**Summary of bulk modulus, Debye temperature and band gap for crystals that contain boron**

Calculations with r2SCAN in VASP were carried out for 12 crystals that contain boron, and the resulting bulk modulus, Debye temperature and band gap are collected below.

| crystal | structure | bulk modulus (GPa) | elastic Debye temperature (K) | band gap (eV) |
|---|---|---|---|---|
| BN | wurtzite | 391 | 1940.44 | 5.72 |
| CrB3 | R-3m | 268 | 1113.41 | 0.00 |
| MoB3 | R-3m | 279 | 989.95 | 0.00 |
| Y2HfB6 | R-3m | 194 | 763.54 | 0.00 |
| HfB2 | P6/mmm | 262 | 722.91 | 0.00 |
| AlGa2BP2N2 | Pm | 141 | 649.01 | 0.31 |
| GaBP2 | P-4m2 | 120 | 645.18 | 0.69 |
| AlBAs2 | P-4m2 | 98 | 499.92 | 0.96 |
| Ga2BAsP2 | I-4m2 | 100 | 490.80 | 0.69 |
| Sc3InB | Pm-3m | 83 | 454.57 | 0.00 |
| ThRu3B2 | P6/mmm | 242 | 432.45 | 0.00 |
| HfB | rock salt | 179 | 396.96 | 0.00 |

A higher Debye temperature mostly goes with a higher bulk modulus. An exception is seen for GaBP2 and ThRu3B2: GaBP2 has the higher Debye temperature of the two (645.18 K against 432.45 K), yet its bulk modulus is lower (120 GPa against 242 GPa). Of the crystals listed, BN has the highest bulk modulus, at 391 GPa, and Sc3InB the lowest, at 83 GPa. If the table is divided, the 3 crystals that contain gallium give a mean bulk modulus of 120 GPa, and the others give 222 GPa.